Comparing elastic constant C44 and estimated Vickers hardness across crystals that contain indium

Here we look at 17 crystals that contain indium. Their elastic constant C44 and estimated Vickers hardness were calculated with MACE-MPA-0, using MACE, and are given in the table. Only the mean atomic mass is not a calculated result here. It follows from the formula alone.

| crystal | structure | C44 (GPa) | estimated Vickers hardness (GPa) | mean atomic mass (u) |
|---|---|---|---|---|
| GaIn2AsP2 | I-4m2 | 39 | 4 | 72.71 |
| InN | zinc blende | 68 | 7 | 64.41 |
| Al2In3As3P2 | R3m | 22 | 4 | 68.51 |
| Al2GaIn3Sb6 | P-4m2 | 28 | 3 | 99.89 |
| In3As2P | P3m1 | 20 | 3 | 87.55 |
| In5SbAs4 | I-4m2 | 28 | 3 | 99.55 |
| In4Sb3As | P-43m | 26 | 3 | 112.44 |
| InSb | zinc blende | 25 | 3 | 118.29 |
| GaIn2As2P | I-4m2 | 38 | 4 | 80.03 |
| Ga4InP5 | R3m | 35 | 6 | 54.86 |
| AlGaInN3 | P3m1 | 67 | 12 | 42.26 |
| Ga3In2Sb5 | R3m | 18 | 3 | 104.76 |
| In5AsP3N | R3m | 23 | 4 | 75.60 |
| AlIn2AsP2 | I-4m2 | 41 | 5 | 65.58 |
| Ga4InSbP4 | R3m | 31 | 5 | 63.94 |
| In5Sb2As3 | I-4m2 | 27 | 3 | 104.24 |
| InBSb2 | R3m | 19 | 2 | 92.29 |

The elastic constant C44 ranges from 18 GPa for Ga3In2Sb5 up to 68 GPa for InN. Crystals with a higher elastic constant C44 mostly also have a higher estimated Vickers hardness. Al2GaIn3Sb6 and Al2In3As3P2 depart from this pattern. The elastic constant C44 is higher for Al2GaIn3Sb6 (28 GPa) than for Al2In3As3P2 (22 GPa), yet the estimated Vickers hardness of Al2GaIn3Sb6, at 3 GPa, is lower than the 4 GPa found for Al2In3As3P2.